### Films with (110) faces that contain selenium: density of states near the Fermi level and mean nearest-neighbour distance

Using the unnamed code, the density of states near the Fermi level and mean nearest-neighbour distance were calculated at the PBE level for 7 films with (110) faces that contain selenium, and the values are summarised in the following table.

| crystal | crystal structure | film | DOS within 0.2 eV of the Fermi level (states/eV per atom) | mean nearest-neighbour distance (Å) |
|---|---|---|---|---|
| MgZnSe2(110) | P4/mmm | 8.2 Å | 0.10 | 2.6472 |
| Cd2TeSe(110) | – | 8 Å, Te at the surface | 0.30 | 2.8117 |
| La2In4Te3Se3(110) | – | 9 Å, La at the surface | 0.33 | 3.0398 |
| Hf3V3Se4O8(110) | – | 7 Å, Se at the surface | 0.40 | 2.0453 |
| In2TeSe(110) | – | 9 Å, In at the surface | 0.43 | 2.9200 |
| Mn2In4Te3Se3(110) | – | 9 Å, Mn at the surface | 0.43 | 2.8611 |
| Ag5Te2Se3(110) | – | 10 Å, Te at the surface | 0.87 | 2.5952 |

Of the crystals considered, Ag5Te2Se3(110) has the highest density of states near the Fermi level, at 0.87 states/eV per atom, whereas MgZnSe2(110), at 0.10 states/eV per atom, has the lowest. For the crystals in the table, the mean nearest-neighbour distance and the density of states near the Fermi level appear to be unrelated.